The Poisson's ratio, elastic constant C44, formation energy and elastic constant C12 of 6 crystals of space group P4/mmm that contain molybdenum are collected here. Each value is the result of a calculation with PET-OMat-S in UPET.

```
crystal	Poisson's ratio	C44 (GPa)	formation energy (eV/atom)	C12 (GPa)
TiAl5AgMo	0.268	80.01	-0.236	100.5
NbCo6Mo	0.270	151.16	-0.087	165.1
Ti2GaMo	0.313	53.75	-0.385	113.1
Ru2WMo	0.320	145.81	0.064	122.5
AlRu2Mo3	0.324	144.73	-0.027	97.6
Mo2SiN	0.403	12.55	0.444	278.0
```

At one end of the formation energy column stands Mo2SiN with 0.444 eV/atom. At the other end stands Ti2GaMo with -0.385 eV/atom. Where the Poisson's ratio is higher, the formation energy is mostly higher too. Compare Ti2GaMo with TiAl5AgMo. With 0.313 against 0.268, Ti2GaMo has the higher Poisson's ratio. Its formation energy, however, is lower, at -0.385 eV/atom against -0.236 eV/atom.